### Calculated gap between filled and empty levels, maximum atomic spin moment and change in volume per atom of point defects in crystals that contain potassium

The table covers 6 point defects in crystals that contain potassium. Each row gives gap between filled and empty levels, maximum atomic spin moment and change in volume per atom as calculated with r2SCAN+D3(BJ)-ATM, using the unnamed plane-wave code.

```
crystal	crystal structure	defect	gap between filled and empty levels (eV)	max. spin moment of an atom (μB)	change in volume (%)
KNbO3	Amm2	Ru-doped, cell of 40 atoms	1.276	1.6	-1.4
K2TaNbO6	P4/mmm	Ru-doped, cell of 40 atoms	0.827	1.5	-1.0
K3NaSe2O8	P-3m1	Nb-doped, cell of 42 atoms	0.000	0.5	2.2
K2PtCl4	P4/mmm	Sb-doped, cell of 28 atoms	1.161	0.3	2.0
KZn2BBr2O3	R32	Sb-doped, cell of 63 atoms	0.000	0.2	1.6
KClO3	P2_1/m	Se-doped, cell of 40 atoms	1.265	0.2	1.1
```

Crystals with a larger change in volume per atom mostly have a smaller gap between filled and empty levels, though not without exception. Compare Sb-doped K2PtCl4 with Ru-doped K2TaNbO6. The change in volume per atom is 2.0 % for Sb-doped K2PtCl4 and -1.0 % for Ru-doped K2TaNbO6. The gap between filled and empty levels is 1.161 eV and 0.827 eV. So Sb-doped K2PtCl4 has the larger change in volume per atom and yet the larger gap between filled and empty levels.